## Point defects in crystals that contain selenium: maximum shift of a host atom and defect formation energy

For 11 point defects in crystals that contain selenium, the maximum shift of a host atom and defect formation energy listed here come from calculations with PBEsol, carried out in VASP 6.6.1.

| crystal | crystal structure | defect | max. shift of a host atom (Å) | defect formation energy (eV) |
|---|---|---|---|---|
| SeS | C2 | S-on-Se antisite (site 1 of 2), cell of 24 atoms | 0.1 | 0.1 |
| Ga2Cu2SeS3 | C2 | Cu-on-Ga antisite, cell of 32 atoms | 0.1 | 1.3 |
| Sb2Te2Se | – | Sb-on-Se antisite, sheet, cell of 35 atoms | 0.1 | 1.1 |
| AlGa2InSe6 | R3 | Ga vacancy (site 2 of 2), cell of 29 atoms | 0.2 | 3.5 |
| NiSe | R3m | Se-on-Ni antisite, cell of 30 atoms | 0.2 | 1.8 |
| AlInCu2Se4 | I-4 | Al-on-Cu antisite (site 2 of 2), cell of 32 atoms | 0.3 | 1.3 |
| Hg2SeS | P3m1 | Hg vacancy (next to 3 S and 1 Se), cell of 35 atoms | 0.3 | 2.0 |
| Sc2Te2Se | – | Se vacancy, sheet, cell of 34 atoms | 0.3 | 3.6 |
| CdHg2Te2Se | P3m1 | Hg vacancy (next to 1 Se and 3 Te), cell of 23 atoms | 0.3 | 1.6 |
| In2SeS | Pmn2_1 | Se-on-In antisite (next to 1 In and 3 S), cell of 32 atoms | 0.5 | 2.3 |
| Zn2SeS | R3m | S vacancy, cell of 27 atoms | 0.7 | 3.7 |

Broadly speaking, a larger maximum shift of a host atom goes hand in hand with a higher defect formation energy in this table. The trend does not always hold. The Al-on-Cu antisite in AlInCu2Se4 has a larger maximum shift of a host atom than the Ga vacancy in AlGa2InSe6 (0.3 Å against 0.2 Å), yet its defect formation energy is lower: 1.3 eV compared with 3.5 eV. Likewise, the maximum shift of a host atom of the Se-on-In antisite in In2SeS is larger than that of the Se vacancy in Sc2Te2Se, 0.5 Å against 0.3 Å, and still its defect formation energy is lower, with 2.3 eV for the Se-on-In antisite in In2SeS compared with 3.6 eV for the Se vacancy in Sc2Te2Se. The defect formation energy spans a range from 0.1 eV for the S-on-Se antisite in SeS up to 3.7 eV for the S vacancy in Zn2SeS. These are neutral defects, and their energies are measured against the pure elements with which atoms are exchanged.